With PBEsol in the unnamed code, the density, effective hole mass and mean nearest-neighbour distance were calculated for 10 crystals of four elements. The results are listed in the table.

<table>
<tr><th>crystal</th><th>density (g/cm³)</th><th>hole mass (mₑ)</th><th>mean nearest-neighbour distance (Å)</th></tr>
<tr><td>CsKAs2F12 (P-1)</td><td>3.54</td><td>6.3</td><td>1.9092</td></tr>
<tr><td>Mg2SiGeAs4 (I-4)</td><td>3.89</td><td>0.2</td><td>2.4305</td></tr>
<tr><td>AlGa4As3P2 (I-4m2)</td><td>4.55</td><td>0.2</td><td>2.4019</td></tr>
<tr><td>MgGaInTe4 (I-4)</td><td>5.22</td><td>0.2</td><td>2.6838</td></tr>
<tr><td>Sc3AlInN5 (Cm)</td><td>5.28</td><td>0.6</td><td>2.1558</td></tr>
<tr><td>YGaCO (P6_3mc)</td><td>5.76</td><td>0.5</td><td>2.0521</td></tr>
<tr><td>Sr2CdWO6 (Imm2)</td><td>6.78</td><td>0.7</td><td>2.0727</td></tr>
<tr><td>LaLuY2O6 (P3m1)</td><td>7.10</td><td>1.2</td><td>2.2866</td></tr>
<tr><td>ZrTiPb2O6 (I4/m)</td><td>8.32</td><td>0.6</td><td>2.1097</td></tr>
<tr><td>ZrMnIrSi (F-43m)</td><td>10.81</td><td>0.4</td><td>2.6339</td></tr>
</table>

A tendency is seen between mean nearest-neighbour distance and effective hole mass. Where the mean nearest-neighbour distance is larger, the effective hole mass is mostly smaller. One exception is LaLuY2O6 compared with YGaCO: LaLuY2O6 has the larger mean nearest-neighbour distance of the two (2.2866 Å against 2.0521 Å), yet its effective hole mass is larger (1.2 mₑ against 0.5 mₑ).

A further exception is given by ZrMnIrSi and AlGa4As3P2. The mean nearest-neighbour distance of ZrMnIrSi is larger, 2.6339 Å compared with 2.4019 Å. Its effective hole mass, however, is larger: 0.4 mₑ for ZrMnIrSi, 0.2 mₑ for AlGa4As3P2. At the top of the range in mean nearest-neighbour distance stands MgGaInTe4, with 2.6838 Å. At the bottom stands CsKAs2F12, with 1.9092 Å.